**Formation energy and effective electron mass of crystals of space group I4/mmm**

The formation energy and effective electron mass of 8 crystals of space group I4/mmm were calculated with PBEsol in Quantum ESPRESSO and are listed below.

```
crystal     formation energy (eV/atom)  electron mass (mₑ)
K2CdCl2F2                      -1.9973               0.524
Zn3Br4F2                       -1.2579               0.255
MgSc2O4                        -2.9424               0.803
Ba3In2O5F2                     -2.5731               0.327
K2ZnCl2F2                      -2.0546               0.509
Li2Ta2PbO7                     -2.5017               0.447
Sr4As2O                        -1.6552               0.245
Zn2CdBr4F2                     -1.2611               0.251
```

Crystals with a larger effective electron mass mostly have a lower formation energy. Counterexample: K2CdCl2F2 and Ba3In2O5F2. Effective electron mass: 0.524 mₑ and 0.327 mₑ. Formation energy: -1.9973 eV/atom and -2.5731 eV/atom. So K2CdCl2F2 has the larger effective electron mass and yet the higher formation energy. The 3 crystals that contain zinc have a mean formation energy of -1.5245 eV/atom, the others one of -2.3339 eV/atom. Zn3Br4F2 has the highest formation energy in the table, -1.2579 eV/atom, and MgSc2O4 the lowest, -2.9424 eV/atom.